Shear modulus and density of crystals of space group P3m1

This brief covers 13 crystals of space group P3m1. For each, it gives shear modulus and density. The values come from r2SCAN calculations run in the unnamed code.

| crystal | shear modulus (GPa) | density (g/cm³) |
|---|---|---|
| Ta2WCN2 | 259.27 | 15.2 |
| Al3CuPt | 80.27 | 7.3 |
| AlCuPt2 | 72.80 | 14.1 |
| AlB2SbAs2 | 72.07 | 4.8 |
| Si4GeSn | 55.29 | 3.7 |
| Al5GaAs3N3 | 53.27 | 4.1 |
| Ge11Pb | 43.75 | 5.8 |
| Rb2KTa3O9 | 43.65 | 7.6 |
| Al3SbAs2 | 39.71 | 3.9 |
| Rb2KNb3O9 | 31.52 | 5.2 |
| Zn5CdS6 | 30.42 | 4.3 |
| MgZnS2 | 25.78 | 3.0 |
| Mg3Te2Se | 14.70 | 3.6 |

The highest density belongs to Ta2WCN2, at 15.2 g/cm³. The lowest belongs to MgZnS2, at 3.0 g/cm³. The trend is positive. A higher shear modulus usually comes with a higher density. Not every pair fits. For Si4GeSn, the shear modulus is 55.29 GPa, higher than the 31.52 GPa of Rb2KNb3O9. Its density of 3.7 g/cm³ is lower than the 5.2 g/cm³ of Rb2KNb3O9.